For 12 crystals of space group I4mm, the density and mean nearest-neighbour distance were calculated with SevenNet-l3i5+D3(BJ), using SevenNet 0.13.0, and are given in the following table. No calculation enters the mean atomic mass, which is given by the formula of each crystal.

| crystal | density (g/cm³) | mean nearest-neighbour distance (Å) | mean atomic mass (u) |
|---|---|---|---|
| KNaNiF4 | 3.3 | 2.121 | 28.11 |
| KNaCoF4 | 3.2 | 2.131 | 28.14 |
| LaMgScO4 | 5.3 | 1.986 | 38.88 |
| MgSnO2 | 4.3 | 2.062 | 43.75 |
| TaNbO5 | 4.3 | 1.919 | 50.55 |
| Rb2TaNbO6 | 5.4 | 2.103 | 54.08 |
| Ba3SrCl4F4 | 4.4 | 2.763 | 59.78 |
| Sn3PbO4 | 7.1 | 2.236 | 78.42 |
| BiSb3Br4O4 | 6.6 | 2.533 | 79.82 |
| La3YI4O4 | 5.8 | 2.680 | 89.77 |
| Bi3SbBr4O4 | 7.7 | 2.556 | 94.36 |
| Cs2SnI4BrCl | 4.6 | 3.021 | 111.94 |

The mean atomic mass and the mean nearest-neighbour distance tend to rise together across the table. Of TaNbO5 and KNaNiF4, it is TaNbO5 that has the higher mean atomic mass (50.55 u, against 28.11 u for KNaNiF4). Its mean nearest-neighbour distance, however, is smaller: 1.919 Å against 2.121 Å. Of all crystals listed, Cs2SnI4BrCl has the largest mean nearest-neighbour distance (3.021 Å) and TaNbO5 the smallest (1.919 Å).